The table lists 7 crystals that contain molybdenum with their elastic constant C11, elastic constant C33, transverse speed of sound and mean nearest-neighbour distance. All values were calculated with LDA in VASP.

```
crystal,structure,C11 (GPa),C33 (GPa),transverse speed of sound (km/s),mean nearest-neighbour distance (Å)
MoSn2,P6_222,251.90,291,2.916,2.863
NbMo2,I4/mmm,458.96,441,3.267,2.718
Al5AgWMo,P4/mmm,257.10,299,3.635,2.697
TiMo2,CdI2 type,329.04,288,2.915,2.660
WMo3N4,P-6m2,678.32,834,4.623,2.143
CrWMo2N4,P-3m1,688.26,850,4.727,2.102
Li2ZrMoO6,R-3,250.85,253,4.166,1.929
```

Compare the elastic constant C11 with the elastic constant C33. In most cases the crystal whose elastic constant C11 is higher also has the higher elastic constant C33. TiMo2 and MoSn2 break the pattern. With 329.04 GPa against 251.90 GPa, TiMo2 has the higher elastic constant C11. Its elastic constant C33 of 288 GPa is lower than the 291 GPa of MoSn2. CrWMo2N4 has the highest elastic constant C11 in the table, at 688.26 GPa. Li2ZrMoO6 has the lowest elastic constant C11, at 250.85 GPa.